Calculated Fermi velocity and density of states near the Fermi level for crystals of space group P2/m

Below are the Fermi velocity and density of states near the Fermi level for 7 crystals of space group P2/m, calculated with PBEsol as implemented in Elk 10.4.9. The geometries used here come from an earlier relaxation with PBE. The mean atomic mass column comes straight from the chemical formula rather than from the calculations.

```
crystal,mean Fermi velocity (×10⁵ m/s),mean atomic mass (u),DOS within 0.2 eV of the Fermi level (states/eV per atom)
TaW3,7.574,183.12,0.3
NbW3,7.641,161.11,0.4
W3Mo,7.264,161.87,0.5
AlW3,3.959,144.63,0.6
AgW3,3.689,164.85,0.7
TiW3,3.964,149.85,0.9
NiPtRu2,2.992,113.98,1.6
```

NbW3 has the highest Fermi velocity in the table at 7.641 ×10⁵ m/s, while NiPtRu2 has the lowest at 2.992 ×10⁵ m/s. The density of states near the Fermi level and the Fermi velocity broadly run against each other here: where the first is higher, the second is usually lower. One pair that goes against the trend is NbW3 and TaW3. The density of states near the Fermi level is 0.4 states/eV per atom for NbW3 and 0.3 states/eV per atom for TaW3, while the Fermi velocity is 7.641 ×10⁵ m/s and 7.574 ×10⁵ m/s, so the Fermi velocity of NbW3 is higher despite its higher density of states near the Fermi level.